Volume per atom and density, computed for crystals that contain barium

SIESTA calculations with LDA supplied the volume per atom and density of the 16 crystals that contain barium tabulated below. Being fixed by the formula, the mean atomic mass is listed for reference and was not calculated.

```
crystal            structure  volume per atom (Å³)  mean atomic mass (u)  density (g/cm³)
BaGa5                 P6/mmm                  21.2                    81             6.35
Ba2PbO4               I4/mmm                  17.3                    78             7.48
BaSrPb2O6               Cmmm                  15.1                    74             8.07
BaZr2PbO6               Pmm2                  14.2                    62             7.28
Ba2HfGeO6             P4/mmm                  13.0                    62             7.97
BaCdW2O8                 I-4                  13.8                    62             7.49
BaSnO3      cubic perovskite                  13.9                    61             7.26
Ba2HfTiO6              Fm-3m                  13.1                    60             7.57
BaCaW2O8                 I-4                  14.1                    56             6.60
Ba2TiSnO6              Fm-3m                  13.1                    54             6.84
Ba2ScNbO6              Fm-3m                  13.5                    51             6.27
BaSrZrNbO6              P4mm                  13.5                    51             6.20
BaSrF4                P4/mmm                  16.8                    50             4.95
BaSO3                 P2_1/m                  15.1                    43             4.80
BaSiO3      cubic perovskite                  10.6                    43             6.68
BaCa2Ti3O9              Cmmm                  11.5                    34             4.87
```

In this set the density is highest for BaSrPb2O6 (8.07 g/cm³) and lowest for BaSO3 (4.80 g/cm³). Crystals with a higher density tend to have a higher mean atomic mass as well. Ba2HfTiO6 runs against this tendency: its density of 7.57 g/cm³ is higher than that of BaGa5 (6.35 g/cm³), yet its mean atomic mass, 60 u, is lower than the 81 u of BaGa5. Volumes per atom of 21.2 Å³ for BaGa5 and 13.1 Å³ for Ba2HfTiO6 explain the order. The atoms of BaGa5 are heavier, yet they take up more room by a greater factor, so BaGa5 is the less dense crystal. Close in density at 6.35 g/cm³ and 6.27 g/cm³, BaGa5 and Ba2ScNbO6 stand well apart in mean atomic mass, at 81 u and 51 u.